## Crystals of space group R-3m and their calculated formation energy and mean nearest-neighbour distance

The following values of formation energy and mean nearest-neighbour distance were obtained from PET-OMAD-S calculations in UPET for 10 crystals of space group R-3m.

| crystal | formation energy (eV/atom) | mean nearest-neighbour distance (Å) |
|---|---|---|
| Cu4Au | 0.0610 | 2.53 |
| ZrTaNb2N4 | -1.3629 | 2.19 |
| TiRh | -0.5465 | 2.62 |
| KCd4As3 | -0.2117 | 2.76 |
| ZnCu | -0.0841 | 2.57 |
| B2PN | 0.8150 | 1.91 |
| Ca2N | -0.8423 | 2.40 |
| SnSb2Te2S2 | -0.1311 | 2.87 |
| PdIr | 0.0273 | 2.68 |
| ScTlSe2 | -1.2497 | 2.83 |

The largest mean nearest-neighbour distance in the table belongs to SnSb2Te2S2, at 2.87 Å, and the smallest to B2PN, at 1.91 Å. There is no clear tendency linking the mean nearest-neighbour distance to the formation energy here.